## A look at density and lattice parameter a across crystals of space group Imm2 that contain phosphorus

Below you'll find the density and lattice parameter a of 8 crystals of space group Imm2 that contain phosphorus. Everything was calculated in the unnamed plane-wave code at the r2SCAN+D3(BJ)-ATM level. Just to be clear, the mean atomic mass comes from the formula, not from the calculations.

| crystal | density (g/cm³) | mean atomic mass (u) | a (Å) |
|---|---|---|---|
| Nb2AsP | 7.297 | 72.93 | 3.367 |
| Ga3Bi2P | 6.707 | 109.68 | 4.246 |
| Ga3Sb2P | 5.279 | 80.61 | 4.156 |
| In3AsP2 | 5.058 | 80.22 | 4.208 |
| Ga3As2P | 4.990 | 65.00 | 3.940 |
| Ga3AsP2 | 4.601 | 57.67 | 3.891 |
| Al2Ga2InP5 | 3.631 | 46.31 | 3.907 |
| Al3AsP2 | 2.860 | 36.30 | 3.907 |

The range of lattice parameter a runs from 3.367 Å for Nb2AsP up to 4.246 Å for Ga3Bi2P. There's a general trend here: the larger the lattice parameter a, the higher the mean atomic mass, more or less. It doesn't hold for Al2Ga2InP5 compared with Nb2AsP. Its lattice parameter a is larger (3.907 Å against 3.367 Å), yet its mean atomic mass, at 46.31 u, is lower than that of Nb2AsP, at 72.93 u. Take the 5 crystals that contain arsenic: mean lattice parameter a 3.863 Å. The others: mean lattice parameter a 4.103 Å. Here's a clean series where only one element changes down the group: Ga3As2P 3.940 Å, Ga3Sb2P 4.156 Å, Ga3Bi2P 4.246 Å. Lattice parameter a climbs at each step.